## Point defects in crystals that contain carbon and their computed change in volume per atom and distance to the site's neighbours

Below are change in volume per atom and distance to the site's neighbours of 11 point defects in crystals that contain carbon. They come from PET-OMAD-S calculations run in UPET.

```
crystal	crystal structure	defect	change in volume (%)	mean distance to neighbours (Å)
Sc2C	CdI2 type	5.56% Ge	1.99	2.544
Si3GeSnC3	Pm	16.7% B	1.85	1.998
Ti3Nb3Al2C4	P3m1	25% Hg	1.20	3.050
Si3Ge2SnC2	P3m1	B-doped, cell of 32 atoms	0.64	1.986
Ti3SiC2	P6_3/mmc	Al-doped, cell of 48 atoms	0.61	2.744
HfTiCN	P4/mmm	25% Zr, +0.5% biaxial strain in the (001) plane	0.24	2.242
ScTaInC	P-6m2	12.5% Pb	0.16	3.177
WC	WC type	O-doped, cell of 36 atoms	0.08	2.224
Si6SnC	R3m	Sb-doped, cell of 32 atoms	0.07	2.454
Hf3Nb2C5	R-3m	11.1% Sc	-0.07	2.298
ZrC	P6_3mc	Ga-doped, cell of 36 atoms	-1.08	2.104
```

Between the change in volume per atom and the distance to the site's neighbours, this table shows no clear connection.